The volume per atom, density and formation energy of crystals that contain germanium

We computed the volume per atom, density and formation energy of 9 crystals that contain germanium at the PBE level in GPAW, and the table gathers the values. The mean atomic mass in the table is not a calculated quantity. It follows directly from the chemical formula.

```
crystal	structure	mean atomic mass (u)	volume per atom (Å³)	density (g/cm³)	formation energy (eV/atom)
GeSn	NiAs type	95.7	25.0	6.35	0.20
FeGe	C2/m	64.2	13.9	7.68	-0.10
NiPdPt2Ge4	P2_1	105.7	16.1	10.92	-0.42
Ge3Sn	P-6m2	84.1	26.9	5.20	0.05
CsGeCl3	cubic perovskite	62.4	30.3	3.42	-1.38
Ni3PtSi2Ge2	Pm	71.6	13.8	8.62	-0.44
HfTiSiGe	Pmm2	81.8	17.1	7.96	-0.44
Ge4SeS7	R3m	49.5	20.6	3.99	-0.18
Zr2Ge3Pb4C3	P3m1	105.4	23.1	7.59	0.57
```

On the whole, the volume per atom falls as the density rises. Compare GeSn and Ge4SeS7. GeSn has the higher density, 6.35 g/cm³ against 3.99 g/cm³, yet the volume per atom of GeSn, at 25.0 Å³, is larger than the 20.6 Å³ of Ge4SeS7. Since density is the mean atomic mass divided by the volume per atom, the heavier atoms of GeSn (95.7 u, against 49.5 u for Ge4SeS7) explain why it is denser despite its larger volume per atom. Looking at the volume per atom, the largest value belongs to CsGeCl3 (30.3 Å³) and the smallest to Ni3PtSi2Ge2 (13.8 Å³). With a nearly equal density (7.68 g/cm³ versus 7.59 g/cm³), FeGe and Zr2Ge3Pb4C3 still have a markedly different volume per atom, 13.9 Å³ versus 23.1 Å³.